The 10 crystals that contain nickel below are listed with their mean nearest-neighbour distance, density and formation energy, computed by PBEsol in Quantum ESPRESSO. Mean atomic mass: computed from the formula, independent of the calculations.

```
crystal       structure  mean nearest-neighbour distance (Å)  density (g/cm³)  mean atomic mass (u)  formation energy (eV/atom)
Co2NiSi6          P-3m1                                 2.28             5.06                 38.34                       −0.55
Ni3Si2Ge           Pmm2                                 2.32             7.15                 50.81                       −0.43
La2Zn3Ni4Ge3     P6/mmm                                 2.59             8.03                 77.22                       −0.44
TaGaNi3Cu3         Pmmm                                 2.49            10.68                 77.17                       −0.08
Ni3PdSi4             Pm                                 2.30             6.54                 49.35                       −0.57
Hf4NiPt3Ge4         R3m                                 2.58            12.41                137.37                       −0.93
Co7NiSi8             R3                                 2.30             6.83                 43.49                       −0.69
TiNi3Si3Ge           Pm                                 2.36             6.09                 47.60                       −0.41
Ni3PtGe4         P4/mmm                                 2.56            10.32                 82.71                       −0.11
CdNi3O4           Pm-3m                                 2.15             7.39                 44.06                       −0.45
```

The density ranges from 5.06 g/cm³ for Co2NiSi6 to 12.41 g/cm³ for Hf4NiPt3Ge4. The table shows a broad positive relation between density and mean atomic mass: a higher density usually accompanies a higher mean atomic mass.

Counter to this, Co7NiSi8 combines a higher density than TiNi3Si3Ge (6.83 g/cm³ against 6.09 g/cm³) with a lower mean atomic mass (43.49 u against 47.60 u). The lower density of TiNi3Si3Ge compared with Co7NiSi8, in spite of heavier atoms, is due to the room the atoms take up. The volume per atom is 13.0 Å³ in TiNi3Si3Ge and 10.6 Å³ in Co7NiSi8. Comparison of CdNi3O4 with Ni3PdSi4 gives a further exception. For density, CdNi3O4 gives 7.39 g/cm³ and Ni3PdSi4 gives 6.54 g/cm³, so CdNi3O4 has the higher density. For mean atomic mass, CdNi3O4 gives 44.06 u and Ni3PdSi4 gives 49.35 u, so the mean atomic mass of CdNi3O4 is lower. The crystal Ni3PdSi4 has the heavier atoms, yet it is the less dense of the two. This follows from the larger volume per atom of Ni3PdSi4: 12.5 Å³, against 9.9 Å³ for CdNi3O4. Averaged over the 5 crystals that contain silicon, the density is 6.33 g/cm³. The average over the others is 9.77 g/cm³.